Mean nearest-neighbour distance, surface energy, minimum direct gap and ionisation energy in films with (010) faces that contain oxygen

Here we collect the mean nearest-neighbour distance, surface energy, minimum direct gap and ionisation energy of 9 films with (010) faces that contain oxygen. The values come from calculations with HSE06, run in the unnamed code.

```
crystal       crystal structure    film  mean nearest-neighbour distance (Å)  surface energy (J/m²)  minimum direct gap (eV)  ionisation energy (eV)
Ba3MoO6(010)               C2/m   6.0 Å                                 2.10                    0.5                      3.6                   5.071
Li2O(010)                  Pnma   9.3 Å                                 1.88                    0.8                      3.8                   4.678
SrZnO2(010)                Pnma   6.6 Å                                 2.05                    0.9                      3.1                   5.843
SrW2O6(010)                C2/m   4.4 Å                                 1.88                    1.0                      4.0                   7.098
NbGaO4(010)                P2/c  11.1 Å                                 1.88                    1.1                      4.4                   8.442
HfO2(010)                  Pnma   9.9 Å                                 2.06                    1.3                      5.5                   8.492
TaGaO4(010)                P2/c  11.2 Å                                 1.89                    1.4                      4.9                   8.635
Ga2O3(010)                 Pbcn   7.5 Å                                 1.89                    1.6                      2.7                   7.611
SrCa4O5(010)               C2/m   5.1 Å                                 2.29                    1.7                      2.5                   3.936
```

In this table, the minimum direct gap of HfO2(010) is the largest, at 5.5 eV. That of SrCa4O5(010) is the smallest, at 2.5 eV. The minimum direct gap tends to follow the ionisation energy. When the ionisation energy is higher, the minimum direct gap is mostly larger. An exception is Ga2O3(010). Its ionisation energy of 7.611 eV is higher than the 4.678 eV of Li2O(010). Its minimum direct gap of 2.7 eV is smaller than the 3.8 eV of Li2O(010). A mean minimum direct gap of 3.2 eV holds for the 3 crystals that contain strontium. The other crystals have a mean minimum direct gap of 4.2 eV.